**Ionisation energy, minimum direct gap and electron affinity across films that contain selenium**

For 8 films that contain selenium, the ionisation energy, minimum direct gap and electron affinity were calculated with rev-vdW-DF2, using CP2K. The results are collected in the table that follows. The geometries were not optimised in these calculations but taken from an earlier relaxation with PBE.

| crystal | crystal structure | film | ionisation energy (eV) | minimum direct gap (eV) | electron affinity (eV) |
|---|---|---|---|---|---|
| KSbSe2(001) | P2/c | 6.3 Å | 5.00 | 1.0 | 3.968 |
| LiSbSe2(010) | P2_1/m | 11.5 Å | 5.14 | 0.4 | 4.715 |
| Ge3TeSeS(010) | Cm | 8.0 Å | 5.14 | 1.0 | 4.377 |
| InAuTeSe(11-20) | R3m | 6.8 Å | 5.00 | 0.2 | 4.770 |
| GaCuSe2(110) | I-42d | 8.0 Å | 5.19 | 1.0 | 4.217 |
| ZrHfSeO3(010) | – | 10 Å, Se at the surface | 6.66 | 2.2 | 4.757 |
| TlBiSeS(100) | C2/m | 22.6 Å | 4.35 | 0.6 | 3.719 |
| Zn4CdSe5(11-20) | R3m | 4.1 Å | 5.97 | 2.2 | 3.807 |

Crystals with a higher ionisation energy tend, on the whole, to have a larger minimum direct gap as well. The tendency does not hold everywhere. For LiSbSe2(010), the ionisation energy is 5.14 eV, above the 5.00 eV of KSbSe2(001), but the minimum direct gap of LiSbSe2(010), 0.4 eV, is smaller than that of KSbSe2(001), 1.0 eV.